Using PBEsol in the unnamed plane-wave code, we obtain the minimum optical phonon frequency, mean nearest-neighbour distance, lattice parameter c and maximum zone-centre phonon frequency without LO shift of 9 crystals of space group Pbam. The table below lists the results.

| crystal | min. optical phonon at Γ (cm⁻¹) | mean nearest-neighbour distance (Å) | c (Å) | max. phonon at Γ, no LO shift (cm⁻¹) |
|---|---|---|---|---|
| Nb2S5 | -38.9 | 2.2872 | 3.911 | 484 |
| Pb3O4 | 30.1 | 2.2384 | 3.445 | 494 |
| Ca2Ir2O5 | 48.9 | 2.0464 | 3.913 | 670 |
| Nb2O5 | 55.0 | 1.8472 | 3.548 | 985 |
| Cd2SnO4 | 73.9 | 2.1316 | 3.199 | 587 |
| Zn2SiO4 | 77.1 | 1.8524 | 2.774 | 793 |
| Ca2PtO4 | 95.4 | 2.1118 | 3.218 | 591 |
| Ca2SnO4 | 103.9 | 2.1551 | 3.264 | 600 |
| Mg2SnO4 | 110.3 | 2.0352 | 3.076 | 675 |

The lattice parameter c is largest for Ca2Ir2O5, at 3.913 Å, and smallest for Zn2SiO4, at 2.774 Å. On the whole, the minimum optical phonon frequency falls as the lattice parameter c rises, with some exceptions. An exception is Ca2SnO4: its lattice parameter c of 3.264 Å is larger than that of Cd2SnO4 (3.199 Å), while its minimum optical phonon frequency of 103.9 cm⁻¹ is higher than that of Cd2SnO4 (73.9 cm⁻¹). With 3.911 Å and 3.913 Å, the lattice parameter c of Nb2S5 and Ca2Ir2O5 is almost equal, while the minimum optical phonon frequency is -38.9 cm⁻¹ for Nb2S5 and 48.9 cm⁻¹ for Ca2Ir2O5. Whenever the table shows a negative phonon frequency, the value corresponds to an imaginary frequency and signals that this form of the structure is not stable.